We report calculated mean nearest-neighbour distance, Young's modulus, Debye temperature and longitudinal speed of sound for 10 crystals that contain molybdenum. Calculations used MACE-MPA-0 in MACE.

```
crystal     structure  mean nearest-neighbour distance (Å)  Young's modulus (GPa)  elastic Debye temperature (K)  longitudinal speed of sound (km/s)
WMo4C5           Amm2                                2.189                 439.55                         622.92                               7.761
NbMoN2           Imm2                                2.180                 409.44                         646.79                               8.277
FeMoSi2          P2_1                                2.341                 228.42                         517.36                               6.617
AgPt2IrMo4       Pmm2                                2.732                 282.30                         363.75                               5.337
MnMoN2          P-6m2                                2.097                 418.75                         721.10                               7.816
CoNiMo6B6        C2/m                                2.086                 455.69                         686.25                               8.267
TaMo2N3         P-62m                                2.197                 448.08                         598.60                               7.529
NbMo             Cmmm                                2.771                 206.82                         373.28                               6.135
Ti3Al2Mo        P-3m1                                2.701                 165.86                         465.91                               6.684
HfTiMo2CN3       P3m1                                2.175                 287.63                         518.69                               6.960
```

The mean nearest-neighbour distance ranges from 2.086 Å for CoNiMo6B6 to 2.771 Å for NbMo. A larger mean nearest-neighbour distance is mostly accompanied by a lower Debye temperature. WMo4C5 deviates from this trend: its mean nearest-neighbour distance (2.189 Å) exceeds that of HfTiMo2CN3 (2.175 Å), yet its Debye temperature (622.92 K) is higher than that of HfTiMo2CN3 (518.69 K).